## Crystals of space group R-3m, density, mean nearest-neighbour distance and density of states near the Fermi level

Here you find 6 crystals of space group R-3m, each with its density, mean nearest-neighbour distance and density of states near the Fermi level. These numbers come from PBE+D3(BJ) calculations run in the unnamed code.

| crystal | density (g/cm³) | mean nearest-neighbour distance (Å) | DOS within 0.2 eV of the Fermi level (states/eV per atom) |
|---|---|---|---|
| VS2 | 3.9 | 2.332 | 0.704 |
| Al2TeSe2 | 5.0 | 2.562 | 0.175 |
| Ga2TeSe2 | 6.1 | 2.599 | 0.292 |
| Mo4Te3 | 9.6 | 2.662 | 0.799 |
| AlAuBr4 | 6.0 | 2.719 | 0.930 |
| Bi3Se4 | 7.9 | 2.912 | 0.396 |

In most cases, the crystal with the higher density also has the larger mean nearest-neighbour distance. Ga2TeSe2 and AlAuBr4 go against this tendency. With a density of 6.1 g/cm³, Ga2TeSe2 is above AlAuBr4 (6.0 g/cm³), while the mean nearest-neighbour distance of Ga2TeSe2, 2.599 Å, is smaller than that of AlAuBr4, 2.719 Å. Mo4Te3 has the highest density of all entries (9.6 g/cm³), while VS2 has the lowest (3.9 g/cm³).